# Table of band gap, effective electron mass and effective hole mass for crystals that contain gallium

For 10 crystals that contain gallium, we calculated the band gap, effective electron mass and effective hole mass with GLLB-SC, using GPAW 26.7.0, and collect the results in the following table. We did not relax the structures again. They had already been relaxed with PBE. The mean atomic mass in the table is not a result of the calculations. It follows directly from the chemical formula.

```
crystal,structure,band gap (eV),electron mass (mₑ),hole mass (mₑ),mean atomic mass (u)
GaTlTeSe,P4/mbm,1.47,0.485,0.6,120.2
YScGa4N6,Cm,4.19,0.382,1.6,41.4
AlGaBN3,P3m1,4.91,0.350,0.8,24.9
Al7GaN8,P3m1,5.30,0.341,1.0,23.2
Ca3Ga2N4,C2/c,3.63,0.284,0.7,35.1
Ga3AlN4,Pc,3.67,0.219,0.5,36.5
Ga8As3P5,Pm,1.57,0.175,0.2,58.6
Ga3InN4,Pc,1.89,0.136,0.4,47.5
GaInN2,P3m1,0.85,0.081,0.2,53.1
AlGa4As5,Cm,0.97,0.047,0.1,68.0
```

Of all entries, GaTlTeSe shows the largest effective electron mass, at 0.485 mₑ, while AlGa4As5 shows the smallest effective electron mass, at 0.047 mₑ. In most cases, a larger effective electron mass goes together with a larger effective hole mass. The trend does not hold for GaTlTeSe and Al7GaN8. Although GaTlTeSe has the larger effective electron mass of the two (0.485 mₑ against 0.341 mₑ), its effective hole mass is smaller than that of Al7GaN8 (0.6 mₑ against 1.0 mₑ).